The table below lists the elastic constant C12, mean nearest-neighbour distance, elastic constant C13 and Poisson's ratio of 6 crystals of space group I4/mmm, all calculated with SevenNet-0+D3(BJ) in SevenNet.

```json
[
  {"crystal": "Zr2N2O", "C12 (GPa)": 110.24, "mean nearest-neighbour distance (Å)": 2.0544, "C13 (GPa)": 123.95, "Poisson's ratio": 0.413},
  {"crystal": "Th2SeN2", "C12 (GPa)": 58.71, "mean nearest-neighbour distance (Å)": 2.5522, "C13 (GPa)": 51.52, "Poisson's ratio": 0.363},
  {"crystal": "Rb2NiO2", "C12 (GPa)": 14.23, "mean nearest-neighbour distance (Å)": 2.1743, "C13 (GPa)": 17.14, "Poisson's ratio": 0.306},
  {"crystal": "Ca3Ga2Cl2O5", "C12 (GPa)": 122.19, "mean nearest-neighbour distance (Å)": 2.2166, "C13 (GPa)": 49.32, "Poisson's ratio": 0.304},
  {"crystal": "K2NiO2", "C12 (GPa)": 16.54, "mean nearest-neighbour distance (Å)": 2.1126, "C13 (GPa)": 19.22, "Poisson's ratio": 0.300},
  {"crystal": "Li3Cl2F", "C12 (GPa)": 14.87, "mean nearest-neighbour distance (Å)": 2.1316, "C13 (GPa)": 18.31, "Poisson's ratio": 0.210}
]
```

As a rule of thumb for this table, a higher elastic constant C12 goes along with a higher elastic constant C13, though not in every case. Ca3Ga2Cl2O5 and Zr2N2O break the pattern: Ca3Ga2Cl2O5 has the higher elastic constant C12 of the two (122.19 GPa versus 110.24 GPa), and still its elastic constant C13 (49.32 GPa) is lower than that of Zr2N2O (123.95 GPa). Zr2N2O shows the highest elastic constant C13 in this set, 123.95 GPa, and Rb2NiO2 the lowest, 17.14 GPa.